### A table of minimum direct gaps for crystals of four elements

For 10 crystals of four elements, we calculate the minimum direct gaps with HSEsol, running the calculations in VASP, and collect the results in the table below. Before these calculations, PBEsol relaxes the crystal structures. One column, the mean atomic mass, stands apart: the formula determines it, not the calculations.

```
crystal             minimum direct gap (eV)  mean atomic mass (u)
Zn3BeSeS3 (P3m1)                      3.076                 47.54
BaCaTi2O6 (Cmcm)                      3.278                 36.91
Zn3Cd2SeS4 (R3m)                      1.735                 62.82
ScAlGaN3 (I4mm)                       1.880                 30.61
Ba2ScNbO6 (P4/mmm)                    1.809                 50.85
ZnPbSeS (P3m1)                        2.012                 95.90
Ba2YTaO6 (P4/mmm)                     4.020                 64.05
Y4Sc3AlN8 (P2/m)                      1.015                 39.35
Al2GaSbN4 (Pm)                        1.945                 37.68
ZrHfTi2O8 (Pm)                        4.609                 41.12
```

No crystal here has a minimum direct gap above that of ZrHfTi2O8, 4.609 eV, and none falls below that of Y4Sc3AlN8, 1.015 eV. Knowing the minimum direct gap of a crystal here tells us little about its mean atomic mass. Among the crystals, 4 contain oxygen. Their mean minimum direct gap is 3.429 eV, against 1.944 eV for all the others.